## Calculated values of mean nearest-neighbour distance, density of states near the Fermi level, density and formation energy for crystals that contain arsenic

The table below gives the mean nearest-neighbour distance, density of states near the Fermi level, density and formation energy for 12 crystals that contain arsenic. All values were obtained from PBE calculations carried out in ABINIT.

| crystal | structure | mean nearest-neighbour distance (Å) | DOS within 0.2 eV of the Fermi level (states/eV per atom) | density (g/cm³) | formation energy (eV/atom) |
|---|---|---|---|---|---|
| GaSbAsN | Pmm2 | 2.25 | 0.251 | 5.8 | 0.2506 |
| Nb2BAs | P6_3/mmc | 2.39 | 0.300 | 7.5 | -0.7228 |
| GaInAsN | Pmm2 | 2.21 | 0.235 | 5.8 | 0.0328 |
| InBAs2 | P3m1 | 2.29 | 0.168 | 5.4 | 0.2726 |
| CaZrAs2 | R-3m | 2.81 | 0.169 | 5.0 | -1.1917 |
| MnPtAs | half-Heusler | 2.61 | 0.295 | 9.9 | -0.3187 |
| Nb2AsC | P6_3/mmc | 2.34 | 0.372 | 7.8 | -0.7042 |
| MgSiAs2 | P3m1 | 2.40 | 0.224 | 3.4 | -0.1477 |
| AlGaAsN | Pmm2 | 2.12 | 0.160 | 4.6 | -0.3340 |
| GaInSbAs | R3m | 2.65 | 0.115 | 5.3 | -0.1304 |
| Nb2SiAs | P6_3/mmc | 2.56 | 0.417 | 6.8 | -0.4743 |
| GaInAsN | R3m | 2.16 | 0.107 | 5.8 | -0.0667 |

A higher density of states near the Fermi level is, for most of the crystals, accompanied by a higher density. For MgSiAs2 and GaInAsN (R3m) the trend is reversed: MgSiAs2 has the higher density of states near the Fermi level of the two (0.224 states/eV per atom against 0.107 states/eV per atom), while its density is lower (3.4 g/cm³ against 5.8 g/cm³). The mean density of states near the Fermi level is 0.363 states/eV per atom among the 3 crystals that contain niobium and 0.192 states/eV per atom among the remaining ones.